## Results for films that contain arsenic: ionisation energy, electron affinity and minimum direct gap

We computed the ionisation energy, electron affinity and minimum direct gap of 9 films that contain arsenic at the r2SCAN level in the unnamed plane-wave code, and the table gathers the values. Structural relaxation was carried out separately, with PBEsol, ahead of these calculations.

| crystal | crystal structure | film | ionisation energy (eV) | electron affinity (eV) | minimum direct gap (eV) |
|---|---|---|---|---|---|
| Cd4As2S(11-20) | P3m1 | 11.1 Å | 5.1 | 4.3 | 0.797 |
| Ga2AsN(11-20) | R3m | 7.1 Å | 5.1 | 4.3 | 0.812 |
| GaInAs2(11-20) | R3m | 10.4 Å | 5.1 | 4.1 | 1.161 |
| RbCd4As3(11-20) | R-3m | 8.9 Å | 4.3 | 3.8 | 0.418 |
| Ga3InSbAs3(010) | Cm | 10.4 Å | 5.0 | 4.1 | 1.013 |
| In5As3N2(11-20) | R3m | 5.9 Å | 5.1 | 4.5 | 0.749 |
| GaAlAs2(11-20) | R3m | 14.0 Å | 5.4 | 4.3 | 1.498 |
| Al5As2P3(100) | Imm2 | 7.9 Å | 5.9 | 4.3 | 1.684 |
| Ga3Sb2As(110) | Cmc2_1 | 4.1 Å | 5.5 | 3.7 | 1.948 |

The ionisation energy and the minimum direct gap largely go together in this set: a higher ionisation energy usually comes with a larger minimum direct gap. The trend does not hold for In5As3N2(11-20) and Ga3InSbAs3(010). Although the ionisation energy of In5As3N2(11-20) is higher (5.1 eV versus 5.0 eV), its minimum direct gap (0.749 eV) is smaller than that of Ga3InSbAs3(010) (1.013 eV). At the top end of the ionisation energy values sits Al5As2P3(100) with 5.9 eV. At the bottom end is RbCd4As3(11-20) with 4.3 eV.